# Effective electron mass and band gap of crystals of space group R3

In this exercise we look at 10 crystals of space group R3. Their effective electron mass and band gap were calculated with PBEsol, using VASP, and are listed in the table. Structures were not relaxed with the method used here but earlier, with PBE.

| crystal | electron mass (mₑ) | band gap (eV) |
|---|---|---|
| In3BiO6 | 0.9 | 1.69 |
| LuY3O6 | 0.4 | 4.29 |
| Ti2ZnGeO6 | 1.7 | 1.51 |
| SrAl2SnO6 | 0.3 | 2.06 |
| ZnCdGe2O6 | 0.2 | 1.62 |
| Y3GaO6 | 0.4 | 3.97 |
| Sc3BiO6 | 1.3 | 3.02 |
| MgHf2ZnO6 | 0.4 | 4.18 |
| Mg2TiGeO6 | 1.3 | 3.14 |
| Ca2MgZn3O6 | 0.2 | 1.62 |

The effective electron mass and the band gap show no clear relation in this table. For the band gap, the extremes are LuY3O6 at 4.29 eV and Ti2ZnGeO6 at 1.51 eV. Not all of these crystals are necessarily possible to make, and some exist only on paper. Calculations like these cannot settle that question.